Computed band gaps across crystals of three elements

For this table we calculated the band gaps of 13 crystals of three elements, using HSE03 as implemented in the unnamed code. Before these calculations, the crystal structures had been relaxed with PBEsol. The mean atomic mass is not a calculated result. It follows directly from the formula.

| crystal | mean atomic mass (u) | band gap (eV) |
|---|---|---|
| SnPbTe2 (R-3m) | 145.3 | 0.5 |
| BaMnSb2 (I4/mmm) | 108.9 | 0.0 |
| MgHg7O8 (P3m1) | 97.3 | 0.0 |
| Zn4Te3S (Pmm2) | 84.5 | 1.8 |
| AlGa2As3 (P3m1) | 65.2 | 1.5 |
| Ga5As3P2 (R3m) | 63.5 | 1.6 |
| Hf2SnO6 (P-3m1) | 63.5 | 3.9 |
| ZnIn2O4 (spinel) | 51.3 | 2.7 |
| SrSnO3 (P6_3/mmc) | 50.9 | 3.5 |
| CsCrF4 (P-62m) | 43.5 | 4.1 |
| HfSi2O6 (C222) | 36.7 | 6.4 |
| CaZnO2 (P-4m2) | 34.4 | 2.6 |
| BeSiN2 (Pna2_1) | 16.3 | 6.2 |

On the whole, mean atomic mass and band gap move in opposite directions here: a higher mean atomic mass usually comes with a smaller band gap. One exception is Hf2SnO6. Its mean atomic mass is higher than that of CaZnO2 (63.5 u against 34.4 u), yet its band gap is larger (3.9 eV against 2.6 eV).